### Computed volume per atom, effective hole mass and effective electron mass of crystals that contain arsenic

For 8 crystals that contain arsenic we compute the volume per atom, effective hole mass and effective electron mass with PBEsol in GPAW 26.7.0. The table gives the values.

```
crystal      structure  volume per atom (Å³)  hole mass (mₑ)  electron mass (mₑ)
K4AgAuAs2         C2/m                 28.74           1.598               0.311
Al2GaIn4As7         C2                 25.71           0.070               0.026
AlGaSbAs            Cm                 25.78           0.080               0.038
AlGa4As5          Imm2                 23.02           0.100               0.041
AlInAs2         Pmn2_1                 25.34           0.126               0.056
BaCdAsF         P4/nmm                 22.70           0.348               0.245
PdAs2             C2/c                 19.35           0.199               0.201
Al4GaInAs6        C222                 23.74           0.180               0.079
```

We find no clear connection between the volume per atom and the effective electron mass here.